**Crystals of space group P-4m2: density, band gap, mean nearest-neighbour distance and formation energy**

Below are 10 crystals of space group P-4m2 with their density, band gap, mean nearest-neighbour distance and formation energy. All values were calculated with RPBE using VASP.

| crystal | density (g/cm³) | band gap (eV) | mean nearest-neighbour distance (Å) | formation energy (eV/atom) |
|---|---|---|---|---|
| GaInSb2 | 5.17 | 0.00 | 2.787 | −0.158 |
| Fe2Co3Pd3 | 9.46 | 0.00 | 2.608 | −0.019 |
| ScTaO4 | 7.19 | 2.63 | 2.030 | −2.847 |
| YTaO4 | 7.70 | 2.42 | 2.109 | −2.853 |
| Fe2Co3Ni3 | 8.46 | 0.00 | 2.510 | −0.055 |
| Fe2Co3Pt3 | 13.48 | 0.00 | 2.629 | −0.156 |
| LuTaO4 | 10.02 | 2.52 | 2.082 | −2.909 |
| Al2GaInSb4 | 4.62 | 0.20 | 2.748 | −0.171 |
| AlBN2 | 3.28 | 3.09 | 1.712 | −0.808 |
| LaTaO4 | 8.08 | 2.12 | 2.170 | −2.727 |

The mean nearest-neighbour distance of GaInSb2 is the largest in the table, at 2.787 Å, and that of AlBN2 the smallest, at 1.712 Å. The band gap and the mean nearest-neighbour distance broadly run in opposite directions: crystals with a larger band gap generally have a smaller mean nearest-neighbour distance.

Al2GaInSb4 and Fe2Co3Ni3 run against this: Al2GaInSb4 has the larger band gap (0.20 eV against 0.00 eV), yet its mean nearest-neighbour distance is larger, 2.748 Å against 2.510 Å. Down one group of the periodic table, the mean nearest-neighbour distance increases step by step: Fe2Co3Ni3 2.510 Å, Fe2Co3Pd3 2.608 Å, Fe2Co3Pt3 2.629 Å.